For 19 crystals of three elements, the minimum direct gap and formation energy were calculated with r2SCAN using GPAW 26.7.0, and the results are collected in the table below. Unlike the other columns, the mean atomic mass is taken from the formula rather than from the calculations.

```
crystal             minimum direct gap (eV)  mean atomic mass (u)  formation energy (eV/atom)
Sc3InO6 (Pm)                          3.323                    35                     −3.2048
K2PtF4 (P4/mmm)                       2.241                    50                     −2.3169
WPbO4 (I4_1/a)                        3.757                    76                     −2.0962
KBaI3 (Pnma)                          4.555                   111                     −2.0445
MgSb2O6 (P4_2/mnm)                    2.189                    40                     −1.9892
Ba3GeSe4 (P4/mmm)                     1.428                   100                     −1.6788
Y5InN6 (P2/m)                         1.079                    54                     −1.6340
K2SnBr6 (P4/mnc)                      2.016                    75                     −1.4918
CsAsI4 (Cmmm)                         1.191                   119                     −0.7726
Pb2SeS (Pmn2_1)                       0.639                   131                     −0.6698
InNO4 (P3_121)                        2.816                    32                     −0.6243
GaCuS2 (R3m)                          0.629                    49                     −0.5503
GaIn2As3 (Imm2)                       0.249                    87                     −0.4096
ZnSiP2 (I-42d)                        1.563                    39                     −0.4082
SnPbTe2 (P4/mmm)                      0.193                   145                     −0.3732
AlIn7N8 (P-42m)                       0.292                    59                     −0.2506
ZrSiC2 (Pm)                           0.875                    36                     −0.2342
Ag3BiS3 (R3c)                         1.621                    90                     −0.2310
Si5Ge5Sn2 (Cm)                        0.312                    62                      0.0911
```

Of the crystals listed, KBaI3 has the largest minimum direct gap, at 4.555 eV, and SnPbTe2 the smallest minimum direct gap, at 0.193 eV. There is a general tendency for the minimum direct gap to be smaller where the formation energy is higher, although the pattern is not strict. Ag3BiS3 and Pb2SeS illustrate an exception: the formation energy of Ag3BiS3 (−0.2310 eV/atom) is higher than that of Pb2SeS (−0.6698 eV/atom), but the minimum direct gap of Ag3BiS3 (1.621 eV) is larger than that of Pb2SeS (0.639 eV). In the same way, although the formation energy of InNO4 (−0.6243 eV/atom) is higher than that of Ba3GeSe4 (−1.6788 eV/atom), the minimum direct gap of InNO4 (2.816 eV) is larger than that of Ba3GeSe4 (1.428 eV). A mean minimum direct gap of 3.021 eV is found for the 4 crystals that contain oxygen, and one of 1.259 eV for those that do not.